A table of degree of spin polarisation near the Fermi level, maximum atomic spin moment and density of states near the Fermi level for crystals with the Heusler structure

Below are 15 crystals with the Heusler structure with their degree of spin polarisation near the Fermi level, maximum atomic spin moment and density of states near the Fermi level, each calculated with PW91 using FLEUR. The crystal structures were relaxed beforehand with PBEsol.

| crystal | degree of spin polarisation (%) | max. spin moment of an atom (μB) | DOS within 0.2 eV of the Fermi level (states/eV per atom) |
|---|---|---|---|
| MnNi2Sn | 28.71 | 3.5 | 0.650 |
| AlCo2Ag | 66.78 | 0.7 | 1.251 |
| TmInAg2 | 86.37 | 1.3 | 3.410 |
| CdNi2Ru | 55.83 | 1.1 | 1.313 |
| MnNi2Ge | 26.40 | 3.3 | 0.670 |
| MnRu2Ge | 93.60 | 2.9 | 0.615 |
| MnPd2Ge | 11.09 | 3.7 | 0.492 |
| AlCo2Mo | 42.02 | 1.2 | 0.841 |
| MnCo2Ge | 98.49 | 3.0 | 0.314 |
| VNi2Sn | 48.78 | 0.7 | 1.181 |
| MnCo2Si | 99.67 | 2.9 | 0.300 |
| Li2TmIn | 83.17 | 1.4 | 2.319 |
| AlCo2Ru | 18.85 | 1.5 | 0.713 |
| TmInAu2 | 86.46 | 1.3 | 3.306 |
| MnGaCo2 | 75.52 | 2.6 | 0.541 |

Of all the crystals listed, TmInAg2 has the highest density of states near the Fermi level (3.410 states/eV per atom) and MnCo2Si the lowest (0.300 states/eV per atom). The density of states near the Fermi level and the maximum atomic spin moment tend to move in opposite directions, so a higher density of states near the Fermi level usually comes with a smaller maximum atomic spin moment. One exception is TmInAg2, with a density of states near the Fermi level of 3.410 states/eV per atom and a maximum atomic spin moment of 1.3 μB, compared with AlCo2Ag, with a density of states near the Fermi level of 1.251 states/eV per atom and a maximum atomic spin moment of 0.7 μB. Its density of states near the Fermi level is higher, but its maximum atomic spin moment is larger.